# Formation energy and elastic constant C33 for a set of crystals of two elements

Given: the formation energy and elastic constant C33 of 9 crystals of two elements, as calculated with SevenNet-l3i5 in SevenNet 0.13.0.

```
crystal            formation energy (eV/atom)  C33 (GPa)
Al2Re (CdI2 type)                      −0.292      472.5
HfO2 (rutile)                          −3.534      444.9
CoNi4 (I4/m)                            0.002      291.0
Co2Cu (I4/mmm)                          0.038      240.5
Ag2Pd7 (P-31m)                         −0.036      238.6
Cu7Ir (P4/mmm)                          0.099      187.2
Gd2O3 (P-4m2)                          −3.267      186.2
Cu5Sn3 (P-6m2)                          0.110      129.9
Mg2Pt (P6_222)                         −0.673      118.3
```

The formation energy ranges from −3.534 eV/atom for HfO2 to 0.110 eV/atom for Cu5Sn3. Here the formation energy does not follow the elastic constant C33 in any clear pattern. Those that contain copper, 3 in all, average 0.082 eV/atom in formation energy. The remaining crystals average −1.300 eV/atom. Cu7Ir and Gd2O3 have nearly the same elastic constant C33 (187.2 GPa and 186.2 GPa), but their formation energy differs clearly: 0.099 eV/atom against −3.267 eV/atom.